Calculated mean nearest-neighbour distance and lattice parameter c of crystals with the wurtzite structure

Below are the mean nearest-neighbour distance and lattice parameter c of 8 crystals with the wurtzite structure. These were computed, not measured. We used TPSS as run in VASP.

```
crystal  mean nearest-neighbour distance (Å)  c (Å)
VN                                    1.8712   5.53
SiC                                   1.8866   5.06
MoN                                   1.9866   6.34
ZnS                                   2.3514   6.28
SiGe                                  2.4161   6.50
AcN                                   2.5466   6.22
InP                                   2.5726   6.88
GeSn                                  2.6442   7.09
```

Lattice parameter c and mean nearest-neighbour distance tended to rise together. A larger lattice parameter c usually came with a larger mean nearest-neighbour distance. MoN went against this. Its lattice parameter c was larger than that of AcN (6.34 Å against 6.22 Å). Yet its mean nearest-neighbour distance was smaller: 1.9866 Å against 2.5466 Å. The lattice parameter c was largest for GeSn (7.09 Å) and smallest for SiC (5.06 Å).